Below are 7 crystals with the half-Heusler structure. Their band gap, lattice parameter a and formation energy were computed at the rSCAN level with GPAW 26.7.0.

| crystal | band gap (eV) | a (Å) | formation energy (eV/atom) |
|---|---|---|---|
| NaLiS | 3.666 | 6.18 | −1.32 |
| TiPtGe | 1.059 | 5.94 | −0.94 |
| ZnAlPt | 0.000 | 5.90 | −0.66 |
| ZnAlPd | 0.000 | 5.88 | −0.43 |
| ZnAlAu | 0.000 | 6.02 | −0.30 |
| AlCuPt | 0.000 | 5.72 | −0.29 |
| AlCuRu | 0.000 | 5.63 | 0.19 |

Look at the column for the lattice parameter a. Its largest entry, 6.18 Å, is that of NaLiS. Its smallest entry, 5.63 Å, is that of AlCuRu. The lattice parameter a and the formation energy are roughly opposed here. A larger lattice parameter a generally comes with a lower formation energy. ZnAlAu and ZnAlPt run against this tendency. Although ZnAlAu has the larger lattice parameter a (6.02 Å, compared with 5.90 Å for ZnAlPt), its formation energy of −0.30 eV/atom is higher than the −0.66 eV/atom of ZnAlPt.